## Mean nearest-neighbour distance and surface energy for a set of films with (101) faces

Below are the mean nearest-neighbour distance and surface energy of 11 films with (101) faces. All values were calculated with r2SCAN, using the unnamed plane-wave code.

| crystal | crystal structure | film | mean nearest-neighbour distance (Å) | surface energy (J/m²) |
|---|---|---|---|---|
| In2Ag(101) | I4/mcm | 13.4 Å | 2.875 | 0.530 |
| Nb8Ru(101) | I4/mmm | 6.1 Å | 2.622 | 2.704 |
| ZrSO(101) | P4/nmm | 9.3 Å | 2.272 | 1.419 |
| V5S4(101) | I4/m | 8.8 Å | 2.311 | 1.646 |
| Nb8Au(101) | I4/mmm | 6.4 Å | 2.679 | 2.492 |
| HfGeO4(101) | I4_1/a | 13.2 Å | 1.817 | 1.777 |
| Mg2Pt(101) | I4/mcm | 14.7 Å | 2.656 | 1.231 |
| Ni4Mo(101) | I4/m | 6.0 Å | 2.407 | 3.051 |
| Zr2Rh(101) | I4/mcm | 6.3 Å | 2.651 | 1.846 |
| Ti2Pd(101) | I4/mmm | 5.9 Å | 2.678 | 2.202 |
| W4Mo3(101) | I4/mmm | 9.3 Å | 2.622 | 3.936 |

Sorting by the mean nearest-neighbour distance does not give any clear pattern in the surface energy. Compare Zr2Rh(101) and W4Mo3(101): mean nearest-neighbour distance 2.651 Å and 2.622 Å, surface energy 1.846 J/m² and 3.936 J/m². The first pair is close, the second is not.